# Computed values of outward shift of the neighbours, defect formation energy and maximum shift of a host atom for point defects in crystals that contain boron

The following table contains the outward shift of the neighbours, defect formation energy and maximum shift of a host atom of 12 point defects in crystals that contain boron. All values are calculated, using PET-OMat-S in UPET.

| crystal | crystal structure | defect | mean outward shift of neighbours (Å) | defect formation energy (eV) | max. shift of a host atom (Å) |
|---|---|---|---|---|---|
| NbFeB | P-62m | Fe vacancy, cell of 26 atoms | -0.004 | 2.125 | 0.114 |
| GaBBi2 | P3m1 | B vacancy, cell of 35 atoms | -0.110 | -2.001 | 0.454 |
| Al3B3AsP5 | Pmm2 | P vacancy (site 2 of 3), cell of 23 atoms | 0.463 | 2.745 | 0.464 |
| NbMoB4 | Pmmm | Nb vacancy, cell of 23 atoms | -0.060 | 1.585 | 0.068 |
| B2PN | P3m1 | B vacancy (4-fold site), cell of 35 atoms | 0.144 | 1.208 | 0.165 |
| TiCrMo2B4 | Amm2 | Mo vacancy, cell of 23 atoms | -0.013 | 3.415 | 0.060 |
| FeCoB | Fmmm | Co-on-Fe antisite, cell of 36 atoms | -0.004 | 0.056 | 0.021 |
| ZrTaB2 | R-3m | Ta vacancy, cell of 27 atoms | -0.054 | 7.497 | 0.082 |
| ZrB2 | P6/mmm | Zr vacancy, cell of 23 atoms | -0.012 | 5.254 | 0.012 |
| Ru3OsB8 | Amm2 | B-on-Ru antisite (site 2 of 2), cell of 36 atoms | -0.066 | 3.924 | 0.111 |
| B3SbAs2 | P3m1 | As vacancy (site 1 of 2), cell of 23 atoms | 0.740 | 4.044 | 0.954 |
| LaNi2B2C | I4/mmm | C vacancy, cell of 29 atoms | 0.291 | 0.952 | 0.291 |

Of the crystals in the table, the Ta vacancy in ZrTaB2 has the highest defect formation energy (7.497 eV) and the B vacancy in GaBBi2 the lowest (-2.001 eV). Comparing the maximum shift of a host atom with the defect formation energy across the table reveals no clear pattern. For the defect energies, the defects are neutral and atoms are exchanged with the pure elements.